**Crystals that contain hydrogen: elastic constant C33 and elastic constant C13**

We ran r2SCAN calculations in VASP 6.6.1 for 13 crystals that contain hydrogen, and the table gives their elastic constant C33 and elastic constant C13.

```
crystal   structure  C33 (GPa)  C13 (GPa)
CoPtH6          R-3        114         37
ZrH2         I4/mmm        166        110
AgHF2          R-3m         78         54
CaMgH4       P4/mmm        139         16
Al3GaH12       R-3m         93         11
MgH2         rutile        144         30
Sc3GaH12       R-3m         70          8
SrAlGeH        P3m1         72         21
KMgBiH6        P3m1         23          5
CaH2         rutile         94         24
GaIn3H12       R-3m         69         11
SrAlSiH        P3m1         72         22
SrAlSnH        P3m1         59         18
```

- The highest elastic constant C33 in the table belongs to ZrH2, at 166 GPa. At the other end is KMgBiH6, with 23 GPa.
- Crystals with a higher elastic constant C13 mostly have a higher elastic constant C33 as well.
- AgHF2 and CaMgH4 go against this. The elastic constant C13 is 54 GPa for AgHF2 and 16 GPa for CaMgH4, while the elastic constant C33 is 78 GPa for AgHF2 and 139 GPa for CaMgH4, so AgHF2 has the lower elastic constant C33 despite its higher elastic constant C13.